Computed transverse speed of sound and volume per atom in crystals that contain molybdenum

The table below lists the transverse speed of sound and volume per atom of 10 crystals that contain molybdenum, which I calculated with PET-OMat-S in UPET.

<table>
<tr><th>crystal</th><th>structure</th><th>transverse speed of sound (km/s)</th><th>volume per atom (Å³)</th></tr>
<tr><td>NbWMoSi6</td><td>I4mm</td><td>4.5</td><td>14.01</td></tr>
<tr><td>TiMoCN</td><td>P4/mmm</td><td>4.2</td><td>10.08</td></tr>
<tr><td>CrAlMoC</td><td>P6_3mc</td><td>4.1</td><td>12.34</td></tr>
<tr><td>MoSi2C3</td><td>Imm2</td><td>4.1</td><td>11.32</td></tr>
<tr><td>Mo6SiGe</td><td>F4_132</td><td>3.5</td><td>14.97</td></tr>
<tr><td>AlMo3</td><td>Pm-3n</td><td>3.4</td><td>15.25</td></tr>
<tr><td>Co2WMo</td><td>Cmmm</td><td>3.0</td><td>13.04</td></tr>
<tr><td>TaW2Mo</td><td>C2/c</td><td>2.5</td><td>16.50</td></tr>
<tr><td>TaW4Mo3</td><td>Pm</td><td>2.5</td><td>16.52</td></tr>
<tr><td>Ta3WMo3</td><td>R3m</td><td>2.4</td><td>16.75</td></tr>
</table>

- On the whole, crystals with a larger volume per atom have a lower transverse speed of sound, though the rule is not strict.
- Not every pair fits. For NbWMoSi6 and MoSi2C3 the volume per atom is 14.01 Å³ and 11.32 Å³, the transverse speed of sound 4.5 km/s and 4.1 km/s, so NbWMoSi6 has the higher transverse speed of sound in spite of its larger volume per atom.
- Here is another case that does not fit. Compared with Co2WMo, Mo6SiGe has the larger volume per atom, 14.97 Å³ against 13.04 Å³, and still its transverse speed of sound is higher: 3.5 km/s as opposed to 3.0 km/s.
- The mean volume per atom is 11.25 Å³ for the 3 crystals that contain carbon and 15.29 Å³ for all others.
- At one end of the range in volume per atom stands Ta3WMo3 with 16.75 Å³, at the other TiMoCN with 10.08 Å³.